# Calculated volume per atom and density for crystals that contain chlorine

Using VASP with PBE, the volume per atom and density were calculated for 13 crystals that contain chlorine. The table below shows what came out. The column with the mean atomic mass is different from the others, because it depends only on the formula and not on any calculation.

| crystal | structure | mean atomic mass (u) | volume per atom (Å³) | density (g/cm³) |
|---|---|---|---|---|
| In5PtCl | P4/mmm | 114.9 | 26.68 | 7.2 |
| WTe3Cl2 | P-6m2 | 106.3 | 29.93 | 5.9 |
| Hf4Al3Cl | P-6m2 | 103.8 | 29.21 | 5.9 |
| CsCl | zinc blende | 84.2 | 59.58 | 2.3 |
| Nd2BeCl | Cmmm | 83.2 | 32.53 | 4.2 |
| Y3Cl | Cu3Au type | 75.5 | 29.34 | 4.3 |
| ZnCl | zinc blende | 50.4 | 29.32 | 2.9 |
| SeBr2Cl6 | Fm-3m | 50.2 | 28.41 | 2.9 |
| LaAl5Cl | P4/mmm | 44.2 | 23.01 | 3.2 |
| Ca3Cl2 | Amm2 | 38.2 | 35.48 | 1.8 |
| Al3Cl | ReO3 type | 29.1 | 40.08 | 1.2 |
| Na3Cl2 | P-3m1 | 28.0 | 27.32 | 1.7 |
| LiCl | P4_12_12 | 21.2 | 20.50 | 1.7 |

The density spans a range from 1.2 g/cm³ for Al3Cl up to 7.2 g/cm³ for In5PtCl. These are the lowest and highest values in the table. There is a tendency in the table: where the mean atomic mass is higher, the density is usually higher as well. It is a tendency, not a strict law, so some crystals may not follow it.

We can see an exception when we compare CsCl with LaAl5Cl. CsCl has the higher mean atomic mass (84.2 u against 44.2 u), and yet its density of 2.3 g/cm³ is lower than the 3.2 g/cm³ of LaAl5Cl. At first it may seem odd that CsCl is less dense than LaAl5Cl while having heavier atoms. The explanation lies in the space each atom occupies: 59.58 Å³ in CsCl against 23.01 Å³ in LaAl5Cl. Since density is mean atomic mass over volume per atom, this is enough to make CsCl the less dense crystal.